Crystals that contain titanium: volume per atom and density

The table lists the volume per atom and density of 14 crystals that contain titanium, calculated with PBEsol in GPAW. Unlike the other columns, the mean atomic mass is determined by the composition alone and does not come from the calculations.

| crystal | volume per atom (Å³) | mean atomic mass (u) | density (g/cm³) |
|---|---|---|---|
| TiTaAl2 (Amm2) | 16.110 | 70.70 | 7.3 |
| TiBiO3 (R3m) | 12.413 | 60.97 | 8.2 |
| Ti3TaAl6Ni2 (P2/m) | 14.612 | 50.32 | 5.7 |
| TiNb3N4 (Pmm2) | 10.123 | 47.83 | 7.8 |
| HfTi2VSi8 (Pm) | 14.215 | 45.82 | 5.4 |
| Ti2INF2 (Pmmm) | 15.291 | 45.77 | 5.0 |
| TiRuCN (P3m1) | 9.735 | 43.74 | 7.5 |
| TiSnSe4O12 (P-1) | 14.436 | 37.47 | 4.3 |
| KLaTi2O6 (I-42m) | 11.756 | 36.97 | 5.2 |
| Ca2TiSnO6 (Amm2) | 12.461 | 34.27 | 4.6 |
| MgTiS3 (Cm) | 19.302 | 33.67 | 2.9 |
| Ti4CN2 (I4/mmm) | 10.811 | 33.07 | 5.1 |
| Ti7C2N5 (C2/m) | 9.496 | 30.65 | 5.4 |
| TiSO5 (Pnma) | 13.815 | 22.85 | 2.7 |

Crystals with a higher mean atomic mass tend to have a higher density as well. One deviation is found for TiSnSe4O12 and Ti7C2N5. The mean atomic mass is 37.47 u for TiSnSe4O12 and 30.65 u for Ti7C2N5, while the density is 4.3 g/cm³ and 5.4 g/cm³, so the density of TiSnSe4O12 is lower despite its higher mean atomic mass. Density is set by mean atomic mass over volume per atom, and the larger volume per atom of TiSnSe4O12 (14.436 Å³ against 9.496 Å³ for Ti7C2N5) more than offsets its heavier atoms. As a result, TiSnSe4O12 is the less dense of the two. The density ranges from 2.7 g/cm³ for TiSO5 to 8.2 g/cm³ for TiBiO3.